## Data set: films that contain yttrium and their band gap and ionisation energy

The band gap and ionisation energy of 11 films that contain yttrium are given below. These values come from calculations with PBEsol in VASP. The crystal structures were relaxed beforehand with PBE.

| crystal | crystal structure | film | band gap (eV) | ionisation energy (eV) |
|---|---|---|---|---|
| LuYSe2F2(11-20) | R-3m | 8.1 Å | 2.2 | 5.31 |
| LaYO3(11-20) | P3m1 | 7.6 Å | 2.9 | 4.25 |
| YSc2AlN4(110) | – | 10 Å, Al at the surface | 0.4 | 4.69 |
| YScInN3(11-20) | P3m1 | 10.1 Å | 1.0 | 3.74 |
| YBiO3(11-20) | P3m1 | 7.5 Å | 2.7 | 4.44 |
| Li3YBi2(10-10) | P-3m1 | 8.1 Å | 0.2 | 3.59 |
| YScO3(11-20) | P3m1 | 7.1 Å | 3.0 | 4.56 |
| Lu2YN3(010) | Immm | 9.6 Å | 0.2 | 3.33 |
| YAlN2(11-20) | R3m | 6.8 Å | 1.4 | 3.58 |
| YClO(100) | P4/nmm | 9.8 Å | 4.2 | 5.99 |
| YAl6In2N9(11-20) | – | 10 Å, Y at the surface | 1.4 | 4.06 |

There is a general trend between the band gap and the ionisation energy. It is not strict, but a larger band gap mostly means a higher ionisation energy. An example against the trend is LaYO3(11-20) compared with YSc2AlN4(110). With 2.9 eV against 0.4 eV, LaYO3(11-20) has the larger band gap. Its ionisation energy, however, is lower: 4.25 eV against 4.69 eV. Of the crystals in the table, 5 contain nitrogen. Their average ionisation energy is 3.88 eV. For the remaining crystals the average is 4.69 eV. For YClO(100) the ionisation energy is 5.99 eV, the highest value in the table. For Lu2YN3(010) it is 3.33 eV, the lowest value.